Refractive index and volume per atom of crystals that contain oxygen

The numbers below are calculated, not measured. They give refractive index and volume per atom for 8 crystals that contain oxygen, from PBEsol runs in the unnamed code. These calculations do not show whether all of these crystals can be made. Some exist only on paper.

| crystal | structure | long-wavelength refractive index | volume per atom (Å³) |
|---|---|---|---|
| SrMgTi2O6 | Fm-3m | 2.523 | 11.396 |
| Rb2KTa2NbO9 | P3m1 | 2.349 | 13.016 |
| Ba2HfTiO6 | Amm2 | 2.270 | 13.659 |
| La2MgHfO6 | R3 | 2.183 | 12.942 |
| Li3SbO4 | I4/mmm | 2.028 | 9.184 |
| AlInO3 | P6_3/mmc | 2.001 | 10.912 |
| MgHfAl2O6 | R3 | 1.951 | 9.722 |
| Li2SO4 | Fddd | 1.598 | 10.062 |

There is a rough trend. A larger volume per atom mostly comes with a higher refractive index. It doesn't hold for every pair. Ba2HfTiO6 has a volume per atom of 13.659 Å³ and SrMgTi2O6 one of 11.396 Å³. Still, the refractive index of Ba2HfTiO6 (2.270) is lower than that of SrMgTi2O6 (2.523).